**Overview of defect formation energy and gap between filled and empty levels for point defects in crystals that contain tellurium**

This page gives calculated defect formation energy and gap between filled and empty levels for 6 point defects in crystals that contain tellurium. The calculations were done in VASP at the PBEsol level.

| crystal | crystal structure | defect | defect formation energy (eV) | gap between filled and empty levels (eV) |
|---|---|---|---|---|
| InBi2SbTe6 | – | Te vacancy (site 5 of 6), sheet, cell of 19 atoms | 0.99 | 0.04 |
| Al2TeC | R3m | Al-on-Te antisite, cell of 64 atoms | 1.24 | 0.00 |
| MnBi2Te4 | – | Te-on-Bi antisite, sheet, cell of 28 atoms | 1.10 | 0.10 |
| CdPbTe2 | R-3m | Pb vacancy, cell of 27 atoms | 1.42 | 0.00 |
| Cd5TeSe2S2 | I-4m2 | Cd vacancy (next to 4 S), cell of 29 atoms | 3.68 | 0.00 |
| GeSb2Te4 | – | Te-on-Ge antisite, sheet, cell of 28 atoms | 0.66 | 0.26 |

There is a rough trend that the defect formation energy is lower where the gap between filled and empty levels is larger. The Te-on-Bi antisite in MnBi2Te4 and the Te vacancy in InBi2SbTe6 go the other way. Although the gap between filled and empty levels of the Te-on-Bi antisite in MnBi2Te4 (0.10 eV) is larger than that of the Te vacancy in InBi2SbTe6 (0.04 eV), the defect formation energy of the Te-on-Bi antisite in MnBi2Te4 (1.10 eV) is higher than that of the Te vacancy in InBi2SbTe6 (0.99 eV).

All defects here are neutral. Their energies assume that atoms are exchanged with the pure elements.